# Exercise on crystals that contain nitrogen: density, effective electron mass and volume per atom

For this exercise we calculated the density, effective electron mass and volume per atom of 14 crystals that contain nitrogen with PBE, using SIESTA, and collected the results in the table.

| crystal | density (g/cm³) | electron mass (mₑ) | volume per atom (Å³) |
|---|---|---|---|
| Hf2SnN4 (Imma) | 9.198 | 0.28 | 13.7 |
| Sc2GaIn2N5 (Cm) | 6.382 | 0.17 | 12.0 |
| GaIn2BN4 (Cm) | 6.085 | 0.09 | 12.5 |
| AlGa5In2N8 (Cm) | 5.834 | 0.12 | 12.8 |
| AlInBN3 (P2_1) | 5.258 | 0.37 | 10.2 |
| ScGa2N3 (Cm) | 4.877 | 0.21 | 12.8 |
| ZnSiN2 (R3m) | 4.656 | 0.21 | 10.8 |
| ScGaB2N4 (P-42m) | 4.337 | 1.09 | 9.2 |
| AlN (rock salt) | 4.012 | 0.41 | 8.5 |
| Sr2BIN2 (R-3m) | 3.957 | 0.37 | 23.8 |
| Nb3Al3N8 (P-6) | 3.918 | 0.89 | 14.3 |
| TiSnP2N6 (Imm2) | 3.741 | 0.64 | 13.9 |
| Ca2TiGeN4 (I-4) | 3.719 | 0.91 | 14.3 |
| MgSc4ZnN4F4 (F-43m) | 3.564 | 0.39 | 13.4 |

No crystal in the table exceeds ScGaB2N4 in effective electron mass (1.09 mₑ), and none falls below GaIn2BN4 (0.09 mₑ). In most cases, the crystal with the higher density has the smaller effective electron mass. ScGaB2N4 and MgSc4ZnN4F4 go against this. The density is higher for ScGaB2N4 (4.337 g/cm³) than for MgSc4ZnN4F4 (3.564 g/cm³), whereas the effective electron mass of ScGaB2N4, 1.09 mₑ, is larger than that of MgSc4ZnN4F4, 0.39 mₑ. Compare Sr2BIN2 and Nb3Al3N8. The density hardly differs (3.957 g/cm³ against 3.918 g/cm³), while the effective electron mass differs clearly (0.37 mₑ against 0.89 mₑ). The 4 crystals that contain indium have a mean effective electron mass of 0.19 mₑ, the others one of 0.54 mₑ.

It is common for PBE to give slightly larger volumes than measured, and correspondingly slightly low densities.